# The degree of spin polarisation near the Fermi level, Fermi velocity, density of states near the Fermi level and maximum atomic spin moment of crystals that contain nickel from calculations

This table gives calculated degree of spin polarisation near the Fermi level, Fermi velocity, density of states near the Fermi level and maximum atomic spin moment for 11 crystals that contain nickel. All values come from r2SCAN calculations that we run in the unnamed plane-wave code. The crystal structures come from an earlier relaxation with PBE.

```
crystal   structure  degree of spin polarisation (%)  mean Fermi velocity (×10⁵ m/s)  DOS within 0.2 eV of the Fermi level (states/eV per atom)  max. spin moment of an atom (μB)
FeCoNiPt       P4mm                            68.31                            3.02                                                      0.803                               3.1
NiCuIr         Fmm2                            51.98                            3.44                                                      0.994                               0.8
FeNi           C2/m                            65.05                            3.43                                                      0.780                               3.0
NiPt           C2/m                            69.86                            3.23                                                      1.036                               1.0
NiPd      CsCl type                            78.44                            4.23                                                      0.954                               1.0
Ni2Pt        I4/mmm                            70.39                            3.38                                                      1.196                               0.9
Ni3Ru          R-3m                            32.78                            2.91                                                      1.411                               0.8
CoNi2Ru        C2/m                            39.38                            2.98                                                      1.100                               1.9
NiAgRu         Fmm2                            47.27                            4.14                                                      0.859                               1.2
TiAl2Ni      I4/mmm                            48.15                            3.21                                                      0.637                               1.2
MnAl2Ni      P4/mmm                             8.59                            4.64                                                      0.476                               2.8
```

Crystals with a larger maximum atomic spin moment tend to have a lower density of states near the Fermi level. Compared with NiPd, CoNi2Ru goes against the trend. It has a larger maximum atomic spin moment, 1.9 μB instead of 1.0 μB, and still its density of states near the Fermi level of 1.100 states/eV per atom is higher than the 0.954 states/eV per atom of NiPd. We find a further exception in FeCoNiPt and TiAl2Ni. Although FeCoNiPt has the larger maximum atomic spin moment (3.1 μB for FeCoNiPt, 1.2 μB for TiAl2Ni), its density of states near the Fermi level of 0.803 states/eV per atom is higher than the 0.637 states/eV per atom of TiAl2Ni.